Crystals of three elements: effective hole mass and minimum direct gap

The following data cover 12 crystals of three elements. Their effective hole mass and minimum direct gap were calculated with PBE, using CP2K. The structures used had previously been relaxed with rev-vdW-DF2. The mean atomic mass is not a calculated result but follows from the formula.

\begin{tabular}{lrrrr}
\hline
crystal & structure & hole mass (mₑ) & mean atomic mass (u) & minimum direct gap (eV) \\
\hline
W3MoTe8 & P-6m2 & 0.5 & 139 & 0.92 \\
LuSBr & Pmmn & 0.5 & 96 & 2.75 \\
Co2I3Cl3 & Amm2 & 2.1 & 76 & 0.67 \\
HfSnS4 & P-3m1 & 0.8 & 71 & 1.69 \\
WMoS4 & P-3m1 & 0.8 & 68 & 1.50 \\
Ge3SnS4 & Pm & 0.4 & 58 & 1.19 \\
TiSnS4 & P-3m1 & 0.7 & 49 & 0.58 \\
WMoO6 & Pmc2\_1 & 1.7 & 47 & 2.33 \\
TiCdCl6 & R-3m & 3.5 & 47 & 1.89 \\
Y2Ge2O5 & P-3m1 & 1.5 & 45 & 0.89 \\
Ga2Ge2O5 & P-3m1 & 1.1 & 41 & 0.97 \\
CrMo3O12 & Pm & 1.8 & 33 & 1.34 \\
\hline
\end{tabular}

There is no evident connection here between minimum direct gap and effective hole mass. The values of minimum direct gap span the interval between TiSnS4, with 0.58 eV, and LuSBr, with 2.75 eV.